Calculated lattice parameter c, density and minimum direct gap for a set of crystals with the wurtzite structure

The following table summarizes calculated lattice parameter c, density and minimum direct gap for 10 crystals with the wurtzite structure. The calculations employed rev-vdW-DF2 as implemented in VASP.

| crystal | c (Å) | density (g/cm³) | minimum direct gap (eV) |
|---|---|---|---|
| BP | 5.30 | 2.97 | 2.8 |
| CdTe | 7.62 | 5.63 | 0.5 |
| GeSe | 5.84 | 4.41 | 1.2 |
| GeTe | 6.18 | 4.86 | 1.0 |
| GeS | 5.56 | 3.44 | 1.4 |
| ZnO | 5.27 | 5.57 | 0.7 |
| AlSb | 7.21 | 4.14 | 1.0 |
| BeSe | 6.01 | 4.24 | 4.0 |
| CdSe | 7.12 | 5.45 | 0.4 |
| SnSe | 6.15 | 4.80 | 0.7 |

With some exceptions, the crystals with a higher density show a smaller minimum direct gap. A counterexample is given by BeSe and GeS. With a density of 4.24 g/cm³, BeSe exceeds GeS (3.44 g/cm³) in this respect, but its minimum direct gap, 4.0 eV, is larger than the 1.4 eV found for GeS. In the series GeS 1.4 eV, GeSe 1.2 eV, GeTe 1.0 eV, where a single element is replaced by the next member of its group, the minimum direct gap decreases at every step.